# Crystals of three elements: mean nearest-neighbour distance, elastic constant C12 and elastic constant C13

The table lists mean nearest-neighbour distance, elastic constant C12 and elastic constant C13 for 15 crystals of three elements. All values were calculated with PET-MAD-S 1.6 in UPET.

```
crystal             mean nearest-neighbour distance (Å)  C12 (GPa)  C13 (GPa)
HgCN2 (R-3m)                                     1.5278      70.53      73.88
Ba2MgCl6 (P-3m1)                                 2.8550      37.42      27.60
Sc2Zr2Al3 (P6/mmm)                               2.8238      18.64      43.24
Al3GaSb4 (P-4m2)                                 2.6719      20.96      38.68
Y2TlAs3 (P-6m2)                                  2.9179      38.83      44.99
InCuAg2 (P3m1)                                   2.7897      67.03      62.57
Cs2HBr (P4/mmm)                                  3.5208       2.93       2.53
Al10WMo (P312)                                   2.7315      79.42      61.59
Na4LiBr5 (I4/mmm)                                2.8714      17.30      11.02
GaAlAs2 (P-4m2)                                  2.4566      23.53      48.65
SiPbP2 (I-42d)                                   2.4250      60.13      39.82
Cs3Rb2Cl5 (P4/mmm)                               3.4952       7.95       6.62
Li8TiO6 (P6_3cm)                                 1.8941      49.70      46.89
Na3Li3P2 (P3m1)                                  2.6698      40.34       4.28
Ta4SiC3 (P6_3/mmc)                               2.2628     135.93     182.97
```

The mean nearest-neighbour distance ranges from 1.5278 Å for HgCN2 to 3.5208 Å for Cs2HBr. Sort the crystals by mean nearest-neighbour distance. The elastic constant C12 then mostly falls along the list. So a larger mean nearest-neighbour distance tends to go with a lower elastic constant C12. InCuAg2 and GaAlAs2 are one exception. The mean nearest-neighbour distance of InCuAg2 is larger (2.7897 Å against 2.4566 Å). But its elastic constant C12 is higher (67.03 GPa against 23.53 GPa).